### Calculated transverse speed of sound, estimated Vickers hardness, longitudinal speed of sound and volume per atom of crystals that contain indium

Listed below are the transverse speed of sound, estimated Vickers hardness, longitudinal speed of sound and volume per atom of 9 crystals that contain indium, as calculated with PET-MAD-S 1.6 in UPET 0.3.1.

\begin{tabular}{lrrrr}
\hline
crystal & transverse speed of sound (km/s) & estimated Vickers hardness (GPa) & longitudinal speed of sound (km/s) & volume per atom (Å³) \\
\hline
Al3Ga2In5Sb6As4 (Pm) & 2.24 & 3.92 & 4.1 & 29.36 \\
AlIn3Sb2P2 (Fmm2) & 2.32 & 4.01 & 4.3 & 28.59 \\
AlIn5As4P2 (Pm) & 2.39 & 4.33 & 4.4 & 26.50 \\
Al4In2Sb4AsP (Cm) & 2.43 & 4.04 & 4.4 & 28.47 \\
Al2In2SbAs3 (Pm) & 2.45 & 4.39 & 4.5 & 26.98 \\
Al5InSb4As2 (P3m1) & 2.55 & 4.26 & 4.6 & 28.20 \\
AlInSbP (Pm) & 2.50 & 4.25 & 4.6 & 27.28 \\
AlInSbP (P3m1) & 2.51 & 4.24 & 4.6 & 27.20 \\
Ga5In3P8 (P3m1) & 3.06 & 6.19 & 5.4 & 22.27 \\
\hline
\end{tabular}

Across the table, a lower estimated Vickers hardness is mostly found in crystals whose volume per atom is larger. Not every pair follows this. Al5InSb4As2 has a larger volume per atom than AlInSbP (P3m1), 28.20 Å³ against 27.20 Å³, yet its estimated Vickers hardness is higher: 4.26 GPa against 4.24 GPa. The largest volume per atom in the table belongs to Al3Ga2In5Sb6As4, at 29.36 Å³, and the smallest to Ga5In3P8, at 22.27 Å³.